**Results for point defects in crystals that contain silver: maximum shift of a host atom and density of states near the Fermi level**

For 11 point defects in crystals that contain silver, the maximum shift of a host atom and density of states near the Fermi level were computed at the PBEsol level in the unnamed code and are listed here.

| crystal | crystal structure | defect | max. shift of a host atom (Å) | DOS within 0.4 eV of the Fermi level (states/eV per atom) |
|---|---|---|---|---|
| Ca2AgAuSb4 | P-4m2 | Ca-on-Sb antisite (site 1 of 3), cell of 32 atoms | 0.3 | 0.47 |
| AgMo3 | P2/m | Ag-on-Mo antisite (14-fold site), cell of 24 atoms | 0.1 | 0.76 |
| NiAg2Sn | P4/nmm | Ag-on-Sn antisite, cell of 32 atoms | 0.1 | 0.47 |
| ZnAgPt2 | P4/mmm | Zn-on-Pt antisite, cell of 32 atoms | 0.1 | 0.40 |
| Li4InAg2Bi | R3m | Bi-on-Li antisite (site 4 of 4), cell of 32 atoms | 0.3 | 0.24 |
| Li6ZnAg | R-3m | Ag-on-Zn antisite, cell of 32 atoms | 0.0 | 0.41 |
| In5Ag2 | C2/m | In vacancy (site 3 of 3), cell of 27 atoms | 1.2 | 0.39 |
| Al7AgPt5Ru2 | R3m | Ru vacancy (site 1 of 2), cell of 44 atoms | 0.5 | 0.56 |
| ZnGaAgSe3 | Cm | Zn-on-Ga antisite, cell of 36 atoms | 0.1 | 0.17 |
| InAg6Sn | P4/mmm | In vacancy, cell of 31 atoms | 0.1 | 0.31 |
| Ag2Te | P2_1/c | Ag vacancy (10-fold site), cell of 23 atoms | 0.2 | 0.27 |

The highest density of states near the Fermi level in the table was found for the Ag-on-Mo antisite in AgMo3, at 0.76 states/eV per atom. The lowest density of states near the Fermi level was that of the Zn-on-Ga antisite in ZnGaAgSe3, at 0.17 states/eV per atom. Across the table, the maximum shift of a host atom gave no clear indication of the density of states near the Fermi level.